Calculated volume per atom and elastic constant C13 for crystals of space group P4/mmm

Listed here are 10 crystals of space group P4/mmm with their volume per atom and elastic constant C13, as calculated with PBE in VASP 6.6.1.

```
crystal     volume per atom (Å³)  C13 (GPa)
LaGa2BiO6                   12.0      115.1
TaAlPb2O6                   12.6      111.6
Sr2TiSnO6                   13.1       87.4
Al2PtRh                     14.1      145.7
BaCaHf2O6                   14.3       75.6
Ba2ScTaO6                   14.4       75.8
NbAl                        16.8      105.0
LiInS                       22.3        1.3
Cs2GePbCl6                  34.3        9.6
CsRbCl2                     34.6        5.5
```

On the whole, the elastic constant C13 is lower where the volume per atom is larger. The elastic constant C13 of Al2PtRh is higher than that of TaAlPb2O6 (145.7 GPa against 111.6 GPa), even though Al2PtRh has the larger volume per atom (14.1 Å³ against 12.6 Å³). The volume per atom hardly differs between Al2PtRh (14.1 Å³) and BaCaHf2O6 (14.3 Å³), yet the elastic constant C13 does: 145.7 GPa against 75.6 GPa.